Effective hole mass, lattice parameter b and lattice parameter a: crystals of space group Cmm2 that contain selenium

We calculated the effective hole mass, lattice parameter b and lattice parameter a of 7 crystals of space group Cmm2 that contain selenium with PBEsol, using SIESTA. The table collects the results. The mean atomic mass is not a calculated result. It follows from the formula.

```
crystal      mean atomic mass (u)  hole mass (mₑ)   b (Å)  a (Å)
Li3TaTe2Se2                    77             1.1  9.3921  8.659
NbCu3Se2S2                     63             0.6  7.9594  7.708
TaAg3Te2Se2                   115             0.5  9.1706  8.541
MgCd3Se2S2                     73             0.3  8.4220  8.420
TaAu3Te2Se2                   148             0.3  8.9256  8.431
ZnCd3Se2S2                     78             0.2  8.3448  8.283
ZnCd3Te2Se2                   102             0.2  8.7791  8.686
```

Crystals with a larger lattice parameter b mostly have a larger lattice parameter a too. ZnCd3Te2Se2 and TaAg3Te2Se2 are one counterexample. The lattice parameter b of TaAg3Te2Se2 (9.1706 Å) is larger than that of ZnCd3Te2Se2 (8.7791 Å), but the lattice parameter a of TaAg3Te2Se2 (8.541 Å) is smaller than that of ZnCd3Te2Se2 (8.686 Å).

Averaged over the 4 crystals that contain tellurium, the lattice parameter a is 8.579 Å. Over the remaining ones it is 8.137 Å. The lattice parameter a ranges from 7.708 Å for NbCu3Se2S2 up to 8.686 Å for ZnCd3Te2Se2.